Listed here are 9 films with (111) faces together with their mean nearest-neighbour distance and maximum atomic spin moment, as calculated in GPAW at the PBEsol level.

```
crystal        crystal structure                     film  mean nearest-neighbour distance (Å)  max. spin moment of an atom (μB)
Co(111)                      fcc                    6.0 Å                               2.4329                              1.72
V2Ni3Si4(111)                  –    9 Å, V at the surface                               2.3099                              1.14
ZrTi(111)                      –  10 Å, Ti at the surface                               2.8806                              0.56
Fe(111)                      bcc                   10.5 Å                               2.3663                              2.72
Ni(111)                        –  10 Å, Ni at the surface                               2.4347                              0.71
Fe3Ge(111)            Cu3Au type                    4.1 Å                               2.4483                              2.27
AlNi3(111)            Cu3Au type                    4.1 Å                               2.4226                              0.36
GaFe3(111)            Cu3Au type                    6.2 Å                               2.5038                              2.39
Ni3Au2(111)                    –  10 Å, Au at the surface                               2.4400                              0.74
```

- In terms of maximum atomic spin moment, Fe(111) comes top with 2.72 μB and AlNi3(111) bottom with 0.36 μB.
- No clear trend links the mean nearest-neighbour distance to the maximum atomic spin moment among these crystals.
- Crystals that contain iron, of which there are 3, have a mean maximum atomic spin moment of 2.46 μB. The rest average 0.87 μB.